For 11 crystals that contain bismuth, the table reports the formation energy, minimum optical phonon frequency, maximum zone-centre phonon frequency without LO shift and volume per atom, computed at the PET-OMAD-S level in UPET.

| crystal | structure | formation energy (eV/atom) | min. optical phonon at Γ (cm⁻¹) | max. phonon at Γ, no LO shift (cm⁻¹) | volume per atom (Å³) |
|---|---|---|---|---|---|
| CaMg2BiP | P3m1 | -0.7151 | 102.45 | 286 | 25.102 |
| Ca3BiN | Pm-3m | -1.1259 | 100.37 | 312 | 22.727 |
| LuScBiSb | R3m | -0.8014 | 84.69 | 216 | 26.903 |
| CaMg2Bi2 | P-3m1 | -0.5769 | 57.94 | 231 | 29.450 |
| NaMgBi | P4/nmm | -0.4208 | 57.26 | 251 | 28.610 |
| K5Ca2Bi3 | I4/mmm | -0.5523 | 31.29 | 168 | 40.118 |
| Ga3BiSbP | P3m1 | -0.0725 | 30.71 | 323 | 26.469 |
| Cu3Au3Bi2 | Amm2 | 0.0716 | 27.74 | 196 | 18.192 |
| Ga3Bi2Sb | P3m1 | 0.0023 | 24.33 | 198 | 30.581 |
| Bi2Sb2Te3S3 | Cm | -0.2140 | -34.21 | 238 | 28.810 |
| V6BiN2 | P312 | -0.2545 | -95.26 | 643 | 13.353 |

Across the table, the minimum optical phonon frequency mostly falls as the formation energy rises, though not in every case. The tendency does not hold for Cu3Au3Bi2 and V6BiN2. Although the formation energy of Cu3Au3Bi2 is higher (0.0716 eV/atom compared with -0.2545 eV/atom), its minimum optical phonon frequency, 27.74 cm⁻¹, is higher than that of V6BiN2, -95.26 cm⁻¹. The mean formation energy is -0.7425 eV/atom for the 4 crystals that contain calcium and -0.2413 eV/atom for the rest of the table. The table reports imaginary phonon frequencies as negative values. A structure with one or more of these is not stable in the form listed.